For 12 crystals of four elements, the table gives minimum direct gaps. The values come from HSE06@PBE calculations that I run in GPAW. For the structures, I rely on relaxations done with PBEsol before the present calculations. The mean atomic mass is taken from the formula, not from the calculations.

| crystal | mean atomic mass (u) | minimum direct gap (eV) |
|---|---|---|
| Al2Ga3Sb3P2 (Imm2) | 69 | 1.01 |
| Na2In3AgS6 (C2/m) | 58 | 1.88 |
| ZrSi2SnO8 (Immm) | 33 | 4.32 |
| Na2Zn2SiSe (P4mm) | 47 | 1.07 |
| Ba2ZnMoO6 (Fm-3m) | 53 | 4.18 |
| BaZrSn2O7 (Imma) | 53 | 3.93 |
| Al2GaBAs4 (P-42m) | 54 | 1.70 |
| Si2GeSnO8 (Immm) | 31 | 4.40 |
| CsRbPtI6 (F-43m) | 131 | 1.09 |
| Sr6GeCO2 (Imm2) | 64 | 1.28 |
| NaAsTeSe (P3m1) | 76 | 0.92 |
| Rb2MgZnF6 (P4/mmm) | 37 | 8.21 |

Crystals with a larger minimum direct gap mostly have a lower mean atomic mass, though not without exception. Na2In3AgS6 and Na2Zn2SiSe go against this: Na2In3AgS6 has the larger minimum direct gap (1.88 eV against 1.07 eV), yet its mean atomic mass is higher, 58 u against 47 u.

Of all the crystals here, Rb2MgZnF6 comes out with the largest minimum direct gap (8.21 eV), while NaAsTeSe has the smallest (0.92 eV). The minimum direct gap hardly separates Na2Zn2SiSe (1.07 eV) from CsRbPtI6 (1.09 eV), while the mean atomic mass does: 47 u for Na2Zn2SiSe, 131 u for CsRbPtI6. Averaged over the crystals that contain zinc, 3 in all, the minimum direct gap is 4.49 eV. For the rest it is 2.28 eV.